## Computed transverse speed of sound, net spin moment per atom and maximum zone-centre phonon frequency without LO shift of crystals of space group Pmmm

The table contains 6 crystals of space group Pmmm together with their transverse speed of sound, net spin moment per atom and maximum zone-centre phonon frequency without LO shift, which were calculated with PBEsol in the unnamed plane-wave code.

| crystal | transverse speed of sound (km/s) | net moment per atom (μB) | max. phonon at Γ, no LO shift (cm⁻¹) |
|---|---|---|---|
| MnInNiRh | 2.7 | 1.1 | 246 |
| MnGaNiRh | 2.9 | 1.1 | 270 |
| MnFeNi5Pt | 3.1 | 1.2 | 290 |
| MnAlNiRh | 3.0 | 1.1 | 354 |
| Hf3VN4 | 3.6 | 0.1 | 594 |
| Sr2MnInO5F | 3.5 | 0.3 | 841 |

At the top end, the maximum zone-centre phonon frequency without LO shift of Sr2MnInO5F was 841 cm⁻¹. At the bottom end was MnInNiRh, with a maximum zone-centre phonon frequency without LO shift of 246 cm⁻¹. When the crystals were compared, those with a higher maximum zone-centre phonon frequency without LO shift mostly also had a higher transverse speed of sound. An exception to this was MnAlNiRh: its maximum zone-centre phonon frequency without LO shift (354 cm⁻¹) was higher than that of MnFeNi5Pt (290 cm⁻¹), but its transverse speed of sound (3.0 km/s) was lower than that of MnFeNi5Pt (3.1 km/s). The 3 crystals that contain rhodium had a mean maximum zone-centre phonon frequency without LO shift of 290 cm⁻¹, while the mean for the remaining crystals was 575 cm⁻¹.